Results for point defects in crystals that contain titanium: defect formation energy, maximum shift of a host atom, outward shift of the neighbours and density of states near the Fermi level

What follows is a table of 16 point defects in crystals that contain titanium together with their defect formation energy, maximum shift of a host atom, outward shift of the neighbours and density of states near the Fermi level, each value calculated with PBEsol in VASP.

<table>
<tr><th>crystal</th><th>crystal structure</th><th>defect</th><th>defect formation energy (eV)</th><th>max. shift of a host atom (Å)</th><th>mean outward shift of neighbours (Å)</th><th>DOS within 0.4 eV of the Fermi level (states/eV per atom)</th></tr>
<tr><td>Hf3TiC4</td><td>Pmmm</td><td>Ti vacancy, cell of 31 atoms</td><td>8.9</td><td>0.158</td><td>0.12</td><td>0.25</td></tr>
<tr><td>TiTaNbC3</td><td>Pm</td><td>Ti vacancy (site 2 of 2), cell of 23 atoms</td><td>6.5</td><td>0.070</td><td>0.06</td><td>0.27</td></tr>
<tr><td>Ti2ReB2</td><td>P4/mbm</td><td>Re-on-Ti antisite, cell of 30 atoms</td><td>0.8</td><td>0.024</td><td>−0.01</td><td>0.29</td></tr>
<tr><td>TiNbC2</td><td>P4/mmm</td><td>Ti-on-Nb antisite, cell of 32 atoms</td><td>−0.5</td><td>0.023</td><td>−0.02</td><td>0.30</td></tr>
<tr><td>Hf2TiCN2</td><td>P-3m1</td><td>N-on-C antisite, cell of 24 atoms</td><td>−2.0</td><td>0.015</td><td>0.01</td><td>0.33</td></tr>
<tr><td>TiTaAlC</td><td>P-3m1</td><td>C vacancy (next to 6 Ti), cell of 31 atoms</td><td>3.1</td><td>0.069</td><td>0.07</td><td>0.42</td></tr>
<tr><td>Ti2AlN</td><td>P6_3/mmc</td><td>Al-on-N antisite, cell of 32 atoms</td><td>9.0</td><td>0.225</td><td>0.23</td><td>0.45</td></tr>
<tr><td>MgTi4O8</td><td>R-3m</td><td>O vacancy (3-fold site), cell of 25 atoms</td><td>5.6</td><td>0.253</td><td>0.14</td><td>0.46</td></tr>
<tr><td>TiVO4</td><td>Cmmm</td><td>O vacancy (next to 2 Ti and 1 V), cell of 23 atoms</td><td>4.3</td><td>0.301</td><td>0.27</td><td>0.48</td></tr>
<tr><td>Ti2CoNi3Si6</td><td>Amm2</td><td>Ni-on-Si antisite (next to 2 Co, 2 Ni, 4 Si and 2 Ti), cell of 24 atoms</td><td>1.3</td><td>0.193</td><td>−0.02</td><td>0.48</td></tr>
<tr><td>Ti2NbAl5</td><td>Pmm2</td><td>Nb-on-Al antisite (site 2 of 5), cell of 32 atoms</td><td>0.9</td><td>0.059</td><td>−0.01</td><td>0.59</td></tr>
<tr><td>TiPd2WSi4</td><td>P4/mmm</td><td>Ti-on-Pd antisite (next to 2 Pd, 8 Si and 4 W), cell of 32 atoms</td><td>0.8</td><td>0.188</td><td>0.00</td><td>0.59</td></tr>
<tr><td>TiCo2Sn</td><td>Heusler</td><td>Sn-on-Co antisite, cell of 32 atoms</td><td>3.6</td><td>0.159</td><td>0.14</td><td>0.63</td></tr>
<tr><td>Ti3TaSi4</td><td>Pmmm</td><td>Ta-on-Si antisite (site 1 of 2), cell of 32 atoms</td><td>1.1</td><td>0.113</td><td>0.02</td><td>0.64</td></tr>
<tr><td>TiAl2</td><td>Cmcm</td><td>Al vacancy (next to 6 Al and 6 Ti), cell of 35 atoms</td><td>1.8</td><td>0.029</td><td>0.00</td><td>0.72</td></tr>
<tr><td>Ti2NiMo</td><td>Heusler</td><td>Ti-on-Ni antisite, cell of 32 atoms</td><td>1.3</td><td>0.063</td><td>0.06</td><td>0.77</td></tr>
</table>

The 3 crystals that contain silicon have a mean outward shift of the neighbours of 0.00 Å, while the remaining crystals average 0.08 Å. Across the table, crystals with a higher defect formation energy mostly have a larger outward shift of the neighbours as well, although the link is not strict. A counterexample appears with the Ni-on-Si antisite in Ti2CoNi3Si6 and the N-on-C antisite in Hf2TiCN2: with 1.3 eV against −2.0 eV, the Ni-on-Si antisite in Ti2CoNi3Si6 has the higher defect formation energy, and still its outward shift of the neighbours is smaller, at −0.02 Å compared with 0.01 Å. The comparison of the Ti vacancy in Hf3TiC4 with the O vacancy in TiVO4 gives another exception. Although the defect formation energy of the Ti vacancy in Hf3TiC4 is higher at 8.9 eV, against 4.3 eV for the O vacancy in TiVO4, its outward shift of the neighbours of 0.12 Å is smaller than the 0.27 Å found for the O vacancy in TiVO4. Here the defects carry no charge, and their energies are stated relative to exchanging atoms with the pure elements.